The table below lists the formation energy and minimum direct gap of 15 crystals of space group R-3m, as I calculated them with PBE in VASP. The mean atomic mass is listed for reference and follows from the formula alone.

| crystal | mean atomic mass (u) | formation energy (eV/atom) | minimum direct gap (eV) |
|---|---|---|---|
| Pb5Se3S2 | 134 | -0.557 | 0.444 |
| Ca3ZnO4 | 31 | -2.520 | 3.086 |
| YGa3N4 | 44 | -0.319 | 0.806 |
| CuAg3I4 | 112 | -0.203 | 0.297 |
| SnPb4Se3S2 | 125 | -0.529 | 0.253 |
| LiCuCl2 | 35 | -1.023 | 1.971 |
| CuBiF4 | 58 | -1.792 | 0.769 |
| CaSnSe2 | 79 | -1.188 | 0.961 |
| BaMgF4 | 40 | -3.474 | 5.546 |
| Sc4InN5 | 36 | -1.450 | 1.419 |
| NaScF4 | 24 | -3.516 | 6.120 |
| Tl2CdSe2O6 | 70 | -0.929 | 3.113 |
| LiSbSe2 | 72 | -0.638 | 0.649 |
| AlP | 29 | -0.347 | 0.771 |
| Sc4AlN5 | 28 | -1.730 | 1.318 |

I find that a higher formation energy usually goes with a smaller minimum direct gap here. The tendency does not hold for Tl2CdSe2O6 and CuBiF4. The formation energy of Tl2CdSe2O6 is higher (-0.929 eV/atom against -1.792 eV/atom), but its minimum direct gap (3.113 eV) is larger than that of CuBiF4 (0.769 eV). The tendency likewise fails for YGa3N4 and Pb5Se3S2. With -0.319 eV/atom, YGa3N4 has the higher formation energy of the two (Pb5Se3S2: -0.557 eV/atom), and still its minimum direct gap of 0.806 eV is larger than the 0.444 eV of Pb5Se3S2. I split the table into the 3 crystals that contain fluorine and the others. The mean formation energy is -2.927 eV/atom for the first group and -0.953 eV/atom for the second. Of the crystals listed, CuAg3I4 has the highest formation energy (-0.203 eV/atom) and NaScF4 the lowest formation energy (-3.516 eV/atom).